For this sheet I ran rVV10 calculations in VASP 6.6.1 on 9 crystals with the wurtzite structure. The table gives the resulting band gap, lattice parameter a and density. Unlike the other columns, the mean atomic mass comes from the formula and not from any calculation.

```
crystal,mean atomic mass (u),band gap (eV),a (Å),density (g/cm³)
PtSi,111.58,0.00,3.69,9.1
GeSe,75.80,0.85,4.81,4.2
InP,72.90,0.26,4.22,4.5
GaP,50.35,1.19,3.90,4.0
ZnS,48.72,1.81,3.85,4.0
AlP,28.98,1.98,3.89,2.3
BP,20.89,1.24,3.21,2.9
AlN,20.49,4.03,3.14,3.2
BN,12.41,5.40,2.56,3.4
```

In most cases, the crystal with the higher mean atomic mass has the smaller band gap. I note an exception in GeSe and InP: GeSe has the higher mean atomic mass (75.80 u, against 72.90 u for InP), while its band gap of 0.85 eV is larger than the 0.26 eV of InP. Although BP and AlN have nearly equal mean atomic masses, 20.89 u and 20.49 u, their band gaps of 1.24 eV and 4.03 eV are clearly different. The band gap ranges from 0.00 eV for PtSi up to 5.40 eV for BN.